Computed values of density, volume per atom and band gap: crystals with the zinc-blende structure

This table contains calculated density, volume per atom and band gap for 14 crystals with the zinc-blende structure. Method: PW91. Program: SIESTA 5.4.2. Mean atomic mass: obtained from the formula, not computed.

| crystal | density (g/cm³) | volume per atom (Å³) | mean atomic mass (u) | band gap (eV) |
|---|---|---|---|---|
| TaGe | 8.4 | 25.01 | 126.79 | 0.0 |
| HgSe | 7.8 | 29.72 | 139.78 | 0.0 |
| HgTe | 7.4 | 36.58 | 164.09 | 0.0 |
| GePb | 6.8 | 34.00 | 139.91 | 0.0 |
| CdO | 6.3 | 17.00 | 64.20 | 0.0 |
| InSb | 5.4 | 36.66 | 118.29 | 0.0 |
| VN | 4.9 | 11.10 | 32.47 | 0.0 |
| AlSb | 4.0 | 30.54 | 74.37 | 1.3 |
| TiGe | 4.0 | 25.09 | 60.25 | 0.3 |
| ZnS | 4.0 | 20.44 | 48.72 | 2.2 |
| GaP | 3.9 | 21.23 | 50.35 | 1.5 |
| AlAs | 3.5 | 23.88 | 50.95 | 1.6 |
| AlN | 3.2 | 10.72 | 20.49 | 3.3 |
| AlP | 2.3 | 21.19 | 28.98 | 1.6 |

Crystals with a higher mean atomic mass tend to have a larger volume per atom. An exception is CdO: its mean atomic mass is higher than that of GaP (64.20 u against 50.35 u), but its volume per atom is smaller (17.00 Å³ against 21.23 Å³). The values AlN 10.72 Å³, AlP 21.19 Å³, AlAs 23.88 Å³, AlSb 30.54 Å³ show a rise in volume per atom with each step down the group.